The Fermi velocity and density of states near the Fermi level of crystals that contain lithium

We calculated the Fermi velocity and density of states near the Fermi level for 10 crystals that contain lithium with LDA in FLEUR. The results are given in the table. We took the crystal structures as previously relaxed with PBEsol. Unlike the other columns, the mean atomic mass was not calculated but taken from the chemical formula.

```
crystal,structure,mean Fermi velocity (×10⁵ m/s),DOS within 0.2 eV of the Fermi level (states/eV per atom),mean atomic mass (u)
LiSc2Co,Heusler,3.84,0.65,38.9
LiTl,Fd-3m,6.28,0.31,105.7
Li3Au,Cu3Au type,7.11,0.33,54.4
Li2AlPd,F-43m,8.49,0.37,36.8
LiZnAl,P4mm,9.05,0.36,33.1
Li2CuGe,F-43m,9.38,0.26,37.5
LiCd2,P6/mmm,10.34,0.29,77.3
Li2InAg,F-43m,10.34,0.32,59.1
LiHg,CsCl type,11.85,0.30,103.8
LiInAg2,Heusler,12.54,0.27,84.4
```

Crystals with a higher density of states near the Fermi level mostly had a lower Fermi velocity, though the tendency was not strict. For LiZnAl compared with LiTl, the tendency was reversed. The density of states near the Fermi level was 0.36 states/eV per atom against 0.31 states/eV per atom, while the Fermi velocity was 9.05 ×10⁵ m/s against 6.28 ×10⁵ m/s, so LiZnAl had the higher density of states near the Fermi level and still the higher Fermi velocity. Reading down the column, we found the highest Fermi velocity for LiInAg2 (12.54 ×10⁵ m/s) and the lowest Fermi velocity for LiSc2Co (3.84 ×10⁵ m/s).